### Crystals of space group Cmmm, with calculated volume per atom, Young's modulus and bulk modulus

The table below lists the volume per atom, Young's modulus and bulk modulus of 16 crystals of space group Cmmm, all calculated with PET-MAD-S 1.6 in UPET.

```
crystal	volume per atom (Å³)	Young's modulus (GPa)	bulk modulus (GPa)
AlRe2B2	10.51	397	318
WSiO4	9.30	467	300
SnSiO4	9.88	353	253
TiTa5C6	10.96	382	251
Zr2TiNbN4	11.22	316	233
Zr3HfC2N2	12.48	378	206
VGaO4	9.83	281	205
Ta2VW3	16.17	210	196
Sc5InN6	11.51	354	191
TiTaMo4	16.19	229	178
Cr2MoO9	13.36	270	174
TaSi	15.72	226	168
Sr4RuMoO8	13.80	190	137
TaNb	18.24	64	117
MgZnF4	11.18	130	106
RbKSr2Cl6	33.68	27	23
```

The Young's moduli and bulk moduli broadly follow each other: where the Young's modulus is higher, the bulk modulus is mostly higher too. A case that does not fit is the comparison of Cr2MoO9 (Young's modulus 270 GPa, bulk modulus 174 GPa) with Ta2VW3 (Young's modulus 210 GPa, bulk modulus 196 GPa), where the higher Young's modulus is accompanied by a lower bulk modulus. Among the crystals listed, AlRe2B2 has the highest bulk modulus, at 318 GPa, while RbKSr2Cl6 has the lowest, at 23 GPa.